This table holds calculated change in volume per atom and distance to the site's neighbours for 9 point defects in crystals that contain tin. The calculations used optB88-vdW and were run in SIESTA.

| crystal | crystal structure | defect | change in volume (%) | mean distance to neighbours (Å) |
|---|---|---|---|---|
| TiSnSe4 | P3m1 | Cl-doped, cell of 24 atoms | -0.3 | 2.662 |
| Sn4Se3S5 | P3m1 | 25% Bi | 2.0 | 2.894 |
| SnS2 | P6_3mc | 12.5% Hf | -0.3 | 2.593 |
| SnPbO2 | Imma | 25% Al | -3.7 | 1.879 |
| SiGe2Sn | R3m | 14.3% B | -3.1 | 2.216 |
| CuAu2Sn3 | P-3m1 | 16.7% Sb | 0.8 | 2.876 |
| IrSn2 | fluorite | 12.5% Ge | -2.2 | 2.712 |
| CuAg2Sn | P2_1/m | 12.5% Pb, −1.2% biaxial strain in the (001) plane | 6.1 | 3.096 |
| Sn2Se3S | P2_1/m | 25% In | -3.3 | 2.772 |

The change in volume per atom and the distance to the site's neighbours tend to increase together in this table. The tendency does not hold for SnS2 with 12.5% Hf and Sn2Se3S with 25% In. Here SnS2 with 12.5% Hf has the larger change in volume per atom, -0.3 % against -3.3 %, but a smaller distance to the site's neighbours, 2.593 Å against 2.772 Å. For CuAg2Sn with 12.5% Pb the distance to the site's neighbours is 3.096 Å, the largest value here. For SnPbO2 with 25% Al it is 1.879 Å, the smallest value.